Listed here are 14 germanium-doped crystals that contain nitrogen with their substitution energy and maximum gap near the Fermi level, calculated with r2SCAN in VASP.

```
crystal	crystal structure	defect	substitution energy (eV)	max. gap near the Fermi level (eV)
B2PN	R3m	Ge-doped, cell of 28 atoms	2.81	0.3
AlIn2N3	P3m1	Ge-doped, cell of 24 atoms	3.33	0.3
Li3BN2	P4_2/mnm	Ge-doped, cell of 24 atoms	4.68	0.4
AlIn3N4	Pm	Ge-doped, cell of 32 atoms	3.12	0.5
GaInN2	Cm	Ge-doped, cell of 36 atoms	1.47	0.7
MnCN2	R-3m	Ge-doped, cell of 32 atoms	4.94	0.7
YSc2InN4	Pmmm	Ge-doped, cell of 32 atoms	1.43	1.1
Zn2GaNO2	Cmc2_1	Ge-doped, cell of 36 atoms	1.50	1.5
Al2GaInN4	Cm	Ge-doped, cell of 32 atoms	4.39	1.7
CdCN2	R-3m	Ge-doped, cell of 64 atoms	3.19	2.0
MgCN2	R-3m	Ge-doped, cell of 64 atoms	6.88	2.3
ScAl2InN4	I-4	Ge-doped, cell of 32 atoms	1.72	2.8
GaAlN2	Cm	Ge-doped, cell of 36 atoms	3.13	3.3
NaNO3	R-3c	Ge-doped, cell of 30 atoms	-0.36	3.4
```

Ge-doped CdCN2 and Ge-doped GaAlN2 have nearly the same substitution energy, 3.19 eV and 3.13 eV. Their maximum gaps near the Fermi level differ clearly, 2.0 eV against 3.3 eV. No clear relation between the substitution energy and the maximum gap near the Fermi level is apparent in these data.